The table lists 6 silicon vacancies together with their maximum shift of a host atom and outward shift of the neighbours. All values were calculated with MEAM in LAMMPS 22 Jul 2025.

\begin{tabular}{lrrrr}
\hline
crystal & crystal structure & defect & max. shift of a host atom (Å) & mean outward shift of neighbours (Å) \\
\hline
Si4C & R3m & Si vacancy (site 8 of 8), cell of 29 atoms & 0.442 & -0.22 \\
Si3C & P3m1 & Si vacancy (next to 1 C), cell of 35 atoms & 0.432 & -0.16 \\
Si5C & P3m1 & Si vacancy (site 1 of 5), cell of 23 atoms & 0.259 & 0.02 \\
SiC & Imm2 & Si vacancy (site 2 of 3), cell of 29 atoms & 0.256 & 0.17 \\
Si13C3 & Pm & Si vacancy (site 4 of 13), cell of 31 atoms & 0.086 & 0.01 \\
Si7C & P-4m2 & Si vacancy (site 3 of 4), cell of 31 atoms & 0.037 & 0.04 \\
\hline
\end{tabular}

Of all the crystals here, the Si vacancy in Si4C has the largest maximum shift of a host atom, with 0.442 Å. The smallest maximum shift of a host atom is found for the Si vacancy in Si7C, with 0.037 Å. Compare the columns for outward shift of the neighbours and maximum shift of a host atom. Where the outward shift of the neighbours is larger, the maximum shift of a host atom is mostly smaller. The tendency does not hold everywhere. Take the Si vacancy in Si5C and the Si vacancy in Si13C3. The outward shift of the neighbours of the Si vacancy in Si5C is 0.02 Å and that of the Si vacancy in Si13C3 is 0.01 Å, so the Si vacancy in Si5C has the larger outward shift of the neighbours. Even so, the maximum shift of a host atom of the Si vacancy in Si5C is larger than that of the Si vacancy in Si13C3, 0.259 Å compared with 0.086 Å.